Table of density and minimum optical phonon frequency for crystals that contain arsenic

For 15 crystals that contain arsenic, the density and minimum optical phonon frequency were calculated with PBEsol using VASP, and the results are given below.

```
crystal      structure  density (g/cm³)  min. optical phonon at Γ (cm⁻¹)
Pt2SbAs          P-6m2             12.7                               51
SbAs               R3m              6.5                              117
AlIn4As3N2          C2              5.9                               66
In6SbAs5          P3m1              5.6                               21
Ga5Sb4As           I-4              5.5                               68
Ga4InAs5           I-4              5.4                               75
AlGa3Sb3As         R3m              5.1                               36
Ga2SbAs2P           Cm              5.1                               55
GaInAsP          P-4m2              5.0                               47
Al2Ga3Sb4As       Imm2              5.0                               45
Al3Ga3AsN5        P3m1              4.8                               48
Sr2ZnAs2        I4/mmm              4.2                               34
Ca3BiAs          Pm-3m              4.1                              −34
NaTi2AsC          P4mm              3.6                              117
Al4GaAsP4          R3m              3.0                               57
```

The density and the minimum optical phonon frequency appear to be unrelated for the crystals listed here.

Imaginary frequencies are reported as negative numbers in this table. Where such a value appears, the structure is not stable in this form.